# Computed volume per atom and density for a set of crystals of three elements

Here you find 10 crystals of three elements with their volume per atom and density, each calculated with PET-MAD-S 1.6 in UPET.

| crystal | volume per atom (Å³) | density (g/cm³) |
|---|---|---|
| Al6AsP5 (Pmm2) | 20.89 | 2.59 |
| BaFe2P2 (I4/mmm) | 17.97 | 5.75 |
| Hf4AlGa (I422) | 19.86 | 11.30 |
| Sc3AlN4 (P-43m) | 13.37 | 3.38 |
| La2AuPt (Amm2) | 26.29 | 10.58 |
| YZrHf2 (P-6m2) | 24.64 | 9.05 |
| PdPt5Ge3 (Amm2) | 15.60 | 15.38 |
| GeSnC14 (Imm2) | 7.70 | 4.85 |
| LuYO3 (P3m1) | 13.11 | 7.90 |
| Hf4CN3 (R-3m) | 11.86 | 13.44 |

The volume per atom and the density show no clear relation in this table. We compute the density from two quantities: the mean atomic mass in u and the volume per atom in Å³. Their ratio, times 1.6605, is the density in g/cm³. The density ranges from 2.59 g/cm³ for Al6AsP5 up to 15.38 g/cm³ for PdPt5Ge3.